# Results for crystals that contain yttrium: minimum direct gaps

We calculate minimum direct gaps for 7 crystals that contain yttrium with HSE06, running the unnamed code, and list the results below. Before these calculations, another method, PBE, relaxes the crystal structures. Unlike the other columns, the mean atomic mass is read off the formula rather than computed.

```json
[
  {"crystal": "YSc4N5", "structure": "C2/m", "mean atomic mass (u)": 33.9, "minimum direct gap (eV)": 1.880},
  {"crystal": "YMgScO4", "structure": "Aem2", "mean atomic mass (u)": 31.7, "minimum direct gap (eV)": 5.261},
  {"crystal": "YClO", "structure": "P4/nmm", "mean atomic mass (u)": 46.8, "minimum direct gap (eV)": 6.531},
  {"crystal": "YCd4AsO4", "structure": "P4/mmm", "mean atomic mass (u)": 67.7, "minimum direct gap (eV)": 0.624},
  {"crystal": "YSc4AlN6", "structure": "C2", "mean atomic mass (u)": 31.6, "minimum direct gap (eV)": 2.205},
  {"crystal": "Y2Sc2InN5", "structure": "C2/m", "mean atomic mass (u)": 45.3, "minimum direct gap (eV)": 2.315},
  {"crystal": "LiYTeSe", "structure": "P3m1", "mean atomic mass (u)": 75.6, "minimum direct gap (eV)": 2.676}
]
```

The minimum direct gap does not follow the mean atomic mass in any clear way here. YMgScO4 matches YSc4AlN6 closely in mean atomic mass (31.7 u against 31.6 u) but not in minimum direct gap, where it has 5.261 eV against 2.205 eV.

Some of these crystals exist only on paper, and calculations like these do not show which of them can be made.